Sheets that contain tellurium with their calculated band gap and interlayer binding energy

The table lists the band gap and interlayer binding energy of 6 sheets that contain tellurium. All values were calculated with rVV10 in VASP 6.6.1.

| crystal | form | band gap (eV) | binding energy of the two layers (J/m²) |
|---|---|---|---|
| SnBiSbTe4 | parallel, Te over a deeper Te | 0.425 | 0.42 |
| As2Te2S | parallel, Te over Te | 0.660 | 0.30 |
| SnSb2Te4 | turned 180°, Te over a deeper Te | 0.391 | 0.41 |
| GaGeSbTe4 | turned 180°, Te over Ga | 0.000 | 0.44 |
| WTeSe | turned 180°, Se over a hollow | 0.765 | 0.41 |
| GePbTeSe2 | turned 180°, Se over Se | 0.000 | 0.61 |

The interlayer binding energy is highest for GePbTeSe2, at 0.61 J/m², and lowest for As2Te2S, at 0.30 J/m². The interlayer binding energy mostly runs against the band gap. A larger band gap usually comes with a lower interlayer binding energy. Compare SnBiSbTe4 with SnSb2Te4. With 0.425 eV against 0.391 eV, SnBiSbTe4 has the larger band gap. Its interlayer binding energy, however, is higher, at 0.42 J/m² against 0.41 J/m².